# Table of density and lattice parameter a for crystals with the cubic Laves structure

The following table gives calculated values for 9 crystals with the cubic Laves structure: the density and lattice parameter a, obtained with PBE in VASP 6.6.1. The mean atomic mass is not a result of the calculations. It follows directly from the chemical formula.

| crystal | density (g/cm³) | a (Å) | mean atomic mass (u) |
|---|---|---|---|
| Na2Cd | 2.84 | 9.046 | 52.80 |
| Zr2Ti | 5.77 | 8.094 | 76.77 |
| Zr2Nb | 7.08 | 8.023 | 91.78 |
| PtSe2 | 9.99 | 7.772 | 117.67 |
| Ta2Mo | 13.81 | 7.609 | 152.62 |
| AsP2 | 4.65 | 7.313 | 45.62 |
| Ti2Si | 4.25 | 7.287 | 41.27 |
| ScSi2 | 3.61 | 7.194 | 33.71 |
| SrB2 | 4.46 | 6.878 | 36.41 |

The lattice parameter a ranges from 6.878 Å for SrB2 to 9.046 Å for Na2Cd. Crystals with a larger lattice parameter a tend to have a higher mean atomic mass as well, though not without exception. Not every pair follows the tendency. Na2Cd has the larger lattice parameter a (9.046 Å, compared with 7.609 Å for Ta2Mo), yet its mean atomic mass is lower (52.80 u, compared with 152.62 u).